### Films with (100) faces that contain nitrogen: mean nearest-neighbour distance, band gap and electron affinity

We calculated the mean nearest-neighbour distance, band gap and electron affinity of 13 films with (100) faces that contain nitrogen. The method was PBEsol, and the program was Quantum ESPRESSO 7.5.

```json
[
  {"crystal": "Li2CN2(100)", "crystal structure": "I4/mmm", "film": "7.3 Å", "mean nearest-neighbour distance (Å)": 1.54, "band gap (eV)": 3.626, "electron affinity (eV)": 1.3},
  {"crystal": "NaN3(100)", "crystal structure": "C2/m", "film": "11.8 Å", "mean nearest-neighbour distance (Å)": 1.50, "band gap (eV)": 4.127, "electron affinity (eV)": 1.4},
  {"crystal": "La2Si3N4O3(100)", "crystal structure": "P-42_1m", "film": "11.7 Å", "mean nearest-neighbour distance (Å)": 1.77, "band gap (eV)": 1.891, "electron affinity (eV)": 2.2},
  {"crystal": "ScGaN2(100)", "crystal structure": "Pmn2_1", "film": "6.7 Å", "mean nearest-neighbour distance (Å)": 1.92, "band gap (eV)": 2.412, "electron affinity (eV)": 2.2},
  {"crystal": "AlBN2(100)", "crystal structure": "Pmn2_1", "film": "4.2 Å", "mean nearest-neighbour distance (Å)": 1.58, "band gap (eV)": 2.216, "electron affinity (eV)": 3.1},
  {"crystal": "Sc3Al2N5(100)", "crystal structure": "C2/m", "film": "17.6 Å", "mean nearest-neighbour distance (Å)": 2.05, "band gap (eV)": 0.852, "electron affinity (eV)": 3.2},
  {"crystal": "Sc5InN6(100)", "crystal structure": "C2/m", "film": "14.3 Å", "mean nearest-neighbour distance (Å)": 2.16, "band gap (eV)": 0.150, "electron affinity (eV)": 3.4},
  {"crystal": "MgGeN2(100)", "crystal structure": "Pna2_1", "film": "5.5 Å", "mean nearest-neighbour distance (Å)": 1.83, "band gap (eV)": 1.547, "electron affinity (eV)": 3.4},
  {"crystal": "ZnSiN2(100)", "crystal structure": "Pna2_1", "film": "7.9 Å", "mean nearest-neighbour distance (Å)": 1.75, "band gap (eV)": 2.091, "electron affinity (eV)": 3.6},
  {"crystal": "YSc4N5(100)", "crystal structure": "C2/m", "film": "18.6 Å", "mean nearest-neighbour distance (Å)": 2.16, "band gap (eV)": 0.222, "electron affinity (eV)": 3.6},
  {"crystal": "AlB2N3(100)", "crystal structure": "I-4m2", "film": "8.1 Å", "mean nearest-neighbour distance (Å)": 1.59, "band gap (eV)": 1.453, "electron affinity (eV)": 3.9},
  {"crystal": "InAlN2(100)", "crystal structure": "Pna2_1", "film": "8.6 Å", "mean nearest-neighbour distance (Å)": 1.89, "band gap (eV)": 1.057, "electron affinity (eV)": 4.3},
  {"crystal": "Si2GeN4(100)", "crystal structure": "P2_1/m", "film": "13.5 Å", "mean nearest-neighbour distance (Å)": 1.74, "band gap (eV)": 1.232, "electron affinity (eV)": 5.7}
]
```

In this table, the band gap mostly falls as the mean nearest-neighbour distance rises. A few crystals may depart from this. ScGaN2(100) and AlB2N3(100) run against this trend. ScGaN2(100) has the larger mean nearest-neighbour distance (1.92 Å against 1.59 Å). Yet its band gap is larger, at 2.412 eV against 1.453 eV. 4 crystals in the table contain scandium. Their mean band gap is 0.909 eV. The remaining crystals average 2.138 eV. The band gap of NaN3(100) is the largest in this set, at 4.127 eV. At the other end, Sc5InN6(100) has a band gap of 0.150 eV.